### Density and mean nearest-neighbour distance in crystals that contain silicon

This table gives calculated density and mean nearest-neighbour distance of 15 crystals that contain silicon. The calculations were done with PBE in VASP. The mean atomic mass needs no calculation, since it follows from each formula.

```
crystal      structure  density (g/cm³)  mean nearest-neighbour distance (Å)  mean atomic mass (u)
SiC              P-3m1             3.05                               1.7701                  20.0
HfSi2SnO8           P2             5.90                               1.8406                  40.1
Si4GeSnC4          R3m             4.38                               1.9683                  35.2
Si2GeC           P-4m2             3.82                               2.0813                  35.2
ZrSiGeS6            P2             2.13                               2.1988                  42.7
FeRuSi4           R-3m             5.31                               2.3394                  44.9
Si6GeSn          P-42m             3.32                               2.4216                  45.0
Pt6Si2Ge         P-62m            15.71                               2.4471                 144.4
Si4Ge6SnPb          Pm             4.88                               2.4515                  72.8
PtIrSiGe            Pm            12.95                               2.4556                 122.0
AlNi12SiGe2     I4/mmm             8.34                               2.4950                  56.5
TiTaVMoSi8        Pmm2             5.83                               2.4983                  50.0
Pt4Si3Pb3        P-6m2            10.98                               2.5720                 148.6
Hf3TaSi8          C222             8.27                               2.6073                  78.4
ScTaAl2Si2          C2             5.61                               2.6946                  56.0
```

A higher mean atomic mass tends to come with a larger mean nearest-neighbour distance. Pt6Si2Ge and ScTaAl2Si2 go against this. Pt6Si2Ge has the higher mean atomic mass (144.4 u against 56.0 u), yet its mean nearest-neighbour distance, 2.4471 Å, is smaller than that of ScTaAl2Si2, 2.6946 Å. ScTaAl2Si2 has the largest mean nearest-neighbour distance in the table (2.6946 Å), and SiC has the smallest mean nearest-neighbour distance (1.7701 Å). Not every crystal here is known to exist outside calculations, and this kind of calculation does not show which ones can be made.